### Point defects in crystals that contain nitrogen: maximum gap near the Fermi level, distance to the site's neighbours and change in volume per atom

Here are 10 point defects in crystals that contain nitrogen, with their maximum gap near the Fermi level, distance to the site's neighbours and change in volume per atom as calculated with r2SCAN using GPAW 26.7.0.

```json
[
  {"crystal": "GaAlN2", "crystal structure": "P3m1", "defect": "12.5% C", "max. gap near the Fermi level (eV)": 1.54, "mean distance to neighbours (Å)": 2.03, "change in volume (%)": 1.6},
  {"crystal": "YSc6N7", "crystal structure": "C2/m", "defect": "14.3% S", "max. gap near the Fermi level (eV)": 0.52, "mean distance to neighbours (Å)": 2.50, "change in volume (%)": 7.1},
  {"crystal": "BN", "crystal structure": "wurtzite", "defect": "C-doped, cell of 36 atoms", "max. gap near the Fermi level (eV)": 5.22, "mean distance to neighbours (Å)": 1.58, "change in volume (%)": 0.9},
  {"crystal": "Ge3N4", "crystal structure": "Fd-3m", "defect": "6.25% Cl", "max. gap near the Fermi level (eV)": 0.21, "mean distance to neighbours (Å)": 2.49, "change in volume (%)": 5.9},
  {"crystal": "Cu3N", "crystal structure": "ReO3 type", "defect": "O-doped, cell of 32 atoms", "max. gap near the Fermi level (eV)": 0.32, "mean distance to neighbours (Å)": 1.94, "change in volume (%)": 0.5},
  {"crystal": "Al2B3N5", "crystal structure": "Cm", "defect": "6.67% C", "max. gap near the Fermi level (eV)": 2.65, "mean distance to neighbours (Å)": 1.55, "change in volume (%)": 0.7},
  {"crystal": "Al5GaN6", "crystal structure": "P3m1", "defect": "20% Si", "max. gap near the Fermi level (eV)": 3.23, "mean distance to neighbours (Å)": 1.86, "change in volume (%)": 0.1},
  {"crystal": "Al5InN6", "crystal structure": "P3m1", "defect": "Si-doped, cell of 48 atoms", "max. gap near the Fermi level (eV)": 0.46, "mean distance to neighbours (Å)": 2.24, "change in volume (%)": 3.8},
  {"crystal": "Si3Ge3N8", "crystal structure": "C2", "defect": "Sb-doped, cell of 28 atoms", "max. gap near the Fermi level (eV)": 1.41, "mean distance to neighbours (Å)": 2.07, "change in volume (%)": 3.4},
  {"crystal": "CaCd2C3N6", "crystal structure": "C2/m", "defect": "16.7% O", "max. gap near the Fermi level (eV)": 2.22, "mean distance to neighbours (Å)": 1.21, "change in volume (%)": 8.6}
]
```

As a rule, the distance to the site's neighbours falls as the maximum gap near the Fermi level rises in this table. The tendency has exceptions, among them YSc6N7 with 14.3% S and O-doped Cu3N. Although the maximum gap near the Fermi level of YSc6N7 with 14.3% S is larger, at 0.52 eV against 0.32 eV, its distance to the site's neighbours is larger: 2.50 Å against 1.94 Å. A further case is C-doped BN set beside CaCd2C3N6 with 16.7% O. Here the larger maximum gap near the Fermi level belongs to C-doped BN, 5.22 eV against 2.22 eV, yet C-doped BN comes out with a distance to the site's neighbours of 1.58 Å, which is larger than the 1.21 Å of CaCd2C3N6 with 16.7% O. C-doped BN tops the list for maximum gap near the Fermi level with 5.22 eV, while Ge3N4 with 6.25% Cl comes last with 0.21 eV.